### Crystals of space group I4/mmm that contain nitrogen: mean nearest-neighbour distance and density of states near the Fermi level

For 13 crystals of space group I4/mmm that contain nitrogen, mean nearest-neighbour distance and density of states near the Fermi level were calculated with PBEsol in the unnamed code, and the table gives the results.

```
crystal     mean nearest-neighbour distance (Å)  DOS within 0.2 eV of the Fermi level (states/eV per atom)
Sc2Al2As3N                                2.317                                                      0.168
Hf3C2N                                    2.278                                                      0.199
ZrHf3N4                                   2.246                                                      0.300
Zr3Hf2N5                                  2.252                                                      0.320
Hf2NbN3                                   2.195                                                      0.367
HfTi2CN2                                  2.109                                                      0.367
Ti2VCN2                                   2.069                                                      0.398
TaNb3C2N2                                 2.200                                                      0.408
Ta2Nb3CN4                                 2.166                                                      0.416
Hf4N3                                     2.209                                                      0.431
TaNb4N5                                   2.167                                                      0.474
LaN2                                      1.680                                                      0.645
ZrV3N4                                    2.065                                                      0.835
```

The largest mean nearest-neighbour distance is that of Sc2Al2As3N, at 2.317 Å, and the smallest is that of LaN2, at 1.680 Å. A larger mean nearest-neighbour distance tends to go with a lower density of states near the Fermi level, with some exceptions.

The tendency fails for Hf4N3 and HfTi2CN2: mean nearest-neighbour distance 2.209 Å against 2.109 Å, density of states near the Fermi level 0.431 states/eV per atom against 0.367 states/eV per atom. The crystal with the larger mean nearest-neighbour distance, Hf4N3, has the higher density of states near the Fermi level. Ti2VCN2 and ZrV3N4 match in mean nearest-neighbour distance (2.069 Å against 2.065 Å) but not in density of states near the Fermi level (0.398 states/eV per atom against 0.835 states/eV per atom).